### Computed Young's modulus, elastic constant C44 and Debye temperature for crystals of space group P3m1

Using PBE in VASP 6.6.1, we calculated the Young's modulus, elastic constant C44 and Debye temperature of 9 crystals of space group P3m1, and the results are listed below.

```
crystal     Young's modulus (GPa)  C44 (GPa)  elastic Debye temperature (K)
Si7GeC8                    419.99     152.68                         1060.7
AlGaB2N4                   328.19     121.08                          896.2
Mg3ZnO4                    124.57      42.74                          535.8
Al3SbAs2                    87.90      30.88                          340.5
Zn3HgS4                     69.26      22.87                          273.6
GeSn                        61.18      22.57                          227.8
Mg3Zn2CdS6                  58.45      18.15                          313.3
Zn3HgSe4                    56.28      18.11                          217.0
Zn3HgTe4                    48.02      15.26                          184.8
```

Ordering the table by elastic constant C44 gives precisely the same sequence as ordering it by Young's modulus. In the series Zn3HgS4 69.26 GPa, Zn3HgSe4 56.28 GPa, Zn3HgTe4 48.02 GPa, only one element changes, moving down its group, and the Young's modulus falls at every step. A mean Young's modulus of 71.32 GPa applies to the 5 crystals that contain zinc, against 224.31 GPa for all other entries.